For 6 point defects in crystals that contain phosphorus the maximum gap near the Fermi level and substitution energy were computed with PBEsol, using ABINIT, and the results are listed below.

| crystal | crystal structure | defect | max. gap near the Fermi level (eV) | substitution energy (eV) |
|---|---|---|---|---|
| Al2AsP | P-4m2 | Sn-doped, cell of 32 atoms | 0.6 | 2.66 |
| Ga2AsP | P-4m2 | C-doped, cell of 32 atoms | 1.0 | 2.56 |
| AlGaAsP | R3m | In-doped, cell of 28 atoms | 1.0 | 0.76 |
| Ga3AsP2 | P3m1 | Si-doped, cell of 24 atoms | 1.0 | 1.59 |
| GaP | zinc blende | Si-doped, cell of 32 atoms | 1.3 | 1.69 |
| Al4GaP5 | R3m | As-doped, cell of 30 atoms | 1.4 | 0.30 |

At the top end of the substitution energy column sits Sn-doped Al2AsP with 2.66 eV. At the bottom end sits As-doped Al4GaP5 with 0.30 eV. The maximum gap near the Fermi level and the substitution energy broadly run in opposite directions here. A larger maximum gap near the Fermi level usually means a lower substitution energy, though not in every case. Si-doped GaP goes against this. Its maximum gap near the Fermi level is larger than that of In-doped AlGaAsP (1.3 eV against 1.0 eV), yet its substitution energy is higher (1.69 eV against 0.76 eV). Atoms are exchanged with the pure elements in these defect energies, and all defects are neutral.